Calculated volume per atom, formation energy, minimum optical phonon frequency and maximum zone-centre phonon frequency without LO shift across crystals of three elements

Here we have 8 crystals of three elements. Their volume per atom, formation energy, minimum optical phonon frequency and maximum zone-centre phonon frequency without LO shift were computed with SevenNet-l3i5, using SevenNet.

| crystal | volume per atom (Å³) | formation energy (eV/atom) | min. optical phonon at Γ (cm⁻¹) | max. phonon at Γ, no LO shift (cm⁻¹) |
|---|---|---|---|---|
| RbLiSe (half-Heusler) | 33.4 | -0.871 | 103 | 141 |
| Ru4Si3Ge (Pm) | 14.2 | -0.509 | 90 | 396 |
| AlCu2Ag (P2/m) | 14.2 | -0.054 | 60 | 255 |
| Pt4Si3Ge (Pm) | 15.9 | -0.635 | -34 | 376 |
| YGa3Pt (I-4m2) | 18.7 | -0.692 | -44 | 263 |
| TlIO4 (F-43m) | 24.4 | -0.261 | -123 | 800 |
| ZrRuN (P4/nmm) | 14.5 | 0.034 | -143 | 715 |
| Cr3Mo4N7 (C2/m) | 9.5 | -0.299 | -220 | 686 |

For the minimum optical phonon frequency, the extremes are RbLiSe (103 cm⁻¹) and Cr3Mo4N7 (-220 cm⁻¹). The maximum zone-centre phonon frequency without LO shift and the minimum optical phonon frequency tend to move in opposite directions: where the maximum zone-centre phonon frequency without LO shift is higher, the minimum optical phonon frequency is mostly lower. The tendency does not hold for Ru4Si3Ge compared with YGa3Pt. Although the maximum zone-centre phonon frequency without LO shift of Ru4Si3Ge is higher, at 396 cm⁻¹ against 263 cm⁻¹, its minimum optical phonon frequency of 90 cm⁻¹ is higher than the -44 cm⁻¹ of YGa3Pt. A further counterexample: TlIO4 has a higher maximum zone-centre phonon frequency without LO shift than Cr3Mo4N7, 800 cm⁻¹ compared with 686 cm⁻¹, and still its minimum optical phonon frequency (-123 cm⁻¹) is higher than that of Cr3Mo4N7 (-220 cm⁻¹).

Keep in mind that the table lists imaginary frequencies as negative numbers. If one shows up, the structure is not stable as it stands.